# Table of volume per atom and minimum direct gap for crystals of space group I4_1/amd that contain oxygen

This table reports the volume per atom and minimum direct gap of 12 crystals of space group I4_1/amd that contain oxygen, calculated with HSE06 using VASP 6.6.1.

```
crystal  volume per atom (Å³)  minimum direct gap (eV)
BaCu2O2                 16.68                    2.684
CaCu2O2                 13.37                    2.849
SrCu2O2                 14.88                    3.265
BiVO4                   14.30                    3.862
TiO2                    11.33                    4.028
ScVO4                   11.73                    4.232
YVO4                    13.25                    4.558
LaVO4                   15.12                    4.679
ZrO2                    14.26                    5.825
ZrSiO4                  10.89                    6.811
HfSiO4                  10.66                    7.643
SiO2                     8.50                    9.257
```

The smallest volume per atom is found for SiO2 (8.50 Å³), the largest volume per atom for BaCu2O2 (16.68 Å³). Crystals with a larger minimum direct gap tend to have a smaller volume per atom. One deviation concerns LaVO4 and CaCu2O2, where the minimum direct gap is larger for LaVO4 (4.679 eV, compared with 2.849 eV for CaCu2O2) but the volume per atom of LaVO4 (15.12 Å³) is larger than that of CaCu2O2 (13.37 Å³). The tendency is also broken by ZrO2 and TiO2, since ZrO2, despite its larger minimum direct gap (5.825 eV, compared with 4.028 eV for TiO2), has a volume per atom of 14.26 Å³, which is larger than the 11.33 Å³ of TiO2. Averaged over the 3 entries that contain silicon, the volume per atom is 10.02 Å³, whereas the remaining crystals average 13.88 Å³. The series ScVO4 11.73 Å³, YVO4 13.25 Å³, LaVO4 15.12 Å³ shows a steady rise of the volume per atom as one element is exchanged for those below it in its group.